The table lists band gap, maximum zone-centre phonon frequency without LO shift and mean nearest-neighbour distance for 15 crystals of space group P-3m1, all calculated with r2SCAN in GPAW.

| crystal | band gap (eV) | max. phonon at Γ, no LO shift (cm⁻¹) | mean nearest-neighbour distance (Å) |
|---|---|---|---|
| Si5Ge | 0.6 | 515.03 | 2.37 |
| CaBe2As2 | 1.0 | 479.97 | 2.45 |
| SrAl2Si2 | 0.0 | 373.66 | 2.66 |
| HfCu2P2 | 0.0 | 357.92 | 2.38 |
| SrZn2P2 | 1.1 | 302.56 | 2.57 |
| AlBAs2 | 0.0 | 275.10 | 2.42 |
| BaCd2P2 | 1.1 | 260.12 | 2.79 |
| NaAu3Se2 | 1.1 | 241.26 | 2.66 |
| Sn2PbS3 | 0.0 | 234.95 | 2.92 |
| Pb3Se2S | 0.6 | 202.11 | 3.04 |
| CaCd2As2 | 0.8 | 188.85 | 2.78 |
| Na2AgI3 | 3.1 | 176.23 | 3.16 |
| SrCd2As2 | 0.7 | 164.64 | 2.82 |
| Sn2PbSe3 | 0.0 | 158.45 | 3.02 |
| Sn2PbTe3 | 0.4 | 131.33 | 3.19 |

Where the mean nearest-neighbour distance was larger, the maximum zone-centre phonon frequency without LO shift was mostly lower. SrAl2Si2 and AlBAs2 did not fit the tendency. SrAl2Si2 had the larger mean nearest-neighbour distance, 2.66 Å against 2.42 Å, and still the higher maximum zone-centre phonon frequency without LO shift, 373.66 cm⁻¹ against 275.10 cm⁻¹.

Likewise, Pb3Se2S had a larger mean nearest-neighbour distance than SrCd2As2 (3.04 Å against 2.82 Å), while the maximum zone-centre phonon frequency without LO shift of Pb3Se2S (202.11 cm⁻¹) was higher than that of SrCd2As2 (164.64 cm⁻¹). Si5Ge and HfCu2P2 had nearly the same mean nearest-neighbour distance (2.37 Å and 2.38 Å) but clearly different maximum zone-centre phonon frequency without LO shift: 515.03 cm⁻¹ against 357.92 cm⁻¹. In maximum zone-centre phonon frequency without LO shift, the table spanned 131.33 cm⁻¹ (Sn2PbTe3) to 515.03 cm⁻¹ (Si5Ge).